For 11 crystals of space group P-4m2, degree of spin polarisation near the Fermi level and lattice parameter a were calculated with LDA using VASP 6.6.1 and are tabulated below. The formula alone gives the mean atomic mass. It is not a calculated result.

| crystal | degree of spin polarisation (%) | a (Å) | mean atomic mass (u) |
|---|---|---|---|
| FePd3Pt4 | 3.05 | 3.850 | 144.4 |
| RbYCuN2 | 7.68 | 3.997 | 53.2 |
| RbInCuN2 | 10.08 | 3.870 | 58.4 |
| FeNi3Pt4 | 25.20 | 3.683 | 126.5 |
| CoNi3PdPt3 | 36.74 | 3.690 | 115.8 |
| La2CoAuSb4 | 42.24 | 4.340 | 127.6 |
| Co3Ni3Pt2 | 49.40 | 3.570 | 92.9 |
| FeCoNi3Pt3 | 56.09 | 3.639 | 109.5 |
| TiNbO4 | 57.15 | 3.427 | 34.1 |
| TiTaO4 | 69.61 | 3.436 | 48.8 |
| HfVO4 | 96.18 | 3.417 | 48.9 |

A higher degree of spin polarisation near the Fermi level tends to go with a smaller lattice parameter a, with some exceptions. The trend does not hold for La2CoAuSb4 and FePd3Pt4. La2CoAuSb4 has the higher degree of spin polarisation near the Fermi level, 42.24 % against 3.05 %, but its lattice parameter a is larger, 4.340 Å against 3.850 Å. At 96.18 %, the degree of spin polarisation near the Fermi level of HfVO4 is the highest degree of spin polarisation near the Fermi level in the table. At 3.05 %, that of FePd3Pt4 is the lowest degree of spin polarisation near the Fermi level. For the 3 crystals that contain oxygen, the degree of spin polarisation near the Fermi level averages 74.31 %. The remaining crystals average 28.81 %.